Calculations with r2SCAN in the unnamed code gave the density and mean nearest-neighbour distance shown here. The table contains 6 crystals of three elements. The mean atomic mass is not a result of the calculations. It follows from the formula.

| crystal | mean atomic mass (u) | density (g/cm³) | mean nearest-neighbour distance (Å) |
|---|---|---|---|
| ScAl2N3 (P3m1) | 23 | 3.337 | 1.92 |
| Zr3CN2 (Immm) | 52 | 7.001 | 2.30 |
| AlCu6Bi (P-6m2) | 77 | 9.188 | 2.56 |
| Pb4SeS3 (R-3m) | 125 | 7.624 | 3.00 |
| Ti3TaSi8 (C222) | 46 | 5.405 | 2.53 |
| TiMo3N4 (P-3m1) | 49 | 8.223 | 2.15 |

The mean nearest-neighbour distance ranges from 1.92 Å for ScAl2N3 to 3.00 Å for Pb4SeS3. The mean nearest-neighbour distance mostly rises with the mean atomic mass. Crystals with a higher mean atomic mass usually show a larger mean nearest-neighbour distance. Against the trend, the mean nearest-neighbour distance of Zr3CN2 is smaller than that of Ti3TaSi8, at 2.30 Å against 2.53 Å. This holds although the mean atomic mass of Zr3CN2 is higher, at 52 u against 46 u.